### Calculated density, maximum atomic spin moment, band gap and mean nearest-neighbour distance of crystals of space group R3m that contain oxygen

The following table gathers calculated values of the density, maximum atomic spin moment, band gap and mean nearest-neighbour distance for 11 crystals of space group R3m that contain oxygen. All of them come from PBE calculations carried out in VASP.

```
crystal    density (g/cm³)  max. spin moment of an atom (μB)  band gap (eV)  mean nearest-neighbour distance (Å)
EuCO3                5.327                               6.7           0.43                                1.551
LuFeCoO4             6.874                               3.9           0.00                                2.014
MnFeAs2O6            4.510                               3.8           0.00                                1.866
FeSbO3               5.560                               3.7           0.85                                1.950
LuCrFeO4             6.700                               3.7           0.00                                2.016
MnBiO3               7.983                               3.7           0.00                                2.024
LuGaFeO4             7.009                               3.6           0.00                                2.006
CaMgFe4O8            4.349                               3.5           0.00                                1.973
Ga2NiO4              5.862                               1.5           0.00                                1.958
TiV3O6               2.470                               0.5           0.00                                1.774
Zn4CuO5              5.485                               0.3           0.00                                1.990
```

Crystals with a higher density mostly show a larger mean nearest-neighbour distance too, even if a few do not follow this pattern. A counterexample is provided by EuCO3 and CaMgFe4O8. With a density of 5.327 g/cm³, EuCO3 lies above CaMgFe4O8 at 4.349 g/cm³, but its mean nearest-neighbour distance, at 1.551 Å, is smaller than the 1.973 Å found for CaMgFe4O8. Averaged over the 3 crystals that contain lutetium, the density is 6.861 g/cm³, compared with 5.193 g/cm³ for the remaining ones. The density is highest for MnBiO3 (7.983 g/cm³) and lowest for TiV3O6 (2.470 g/cm³).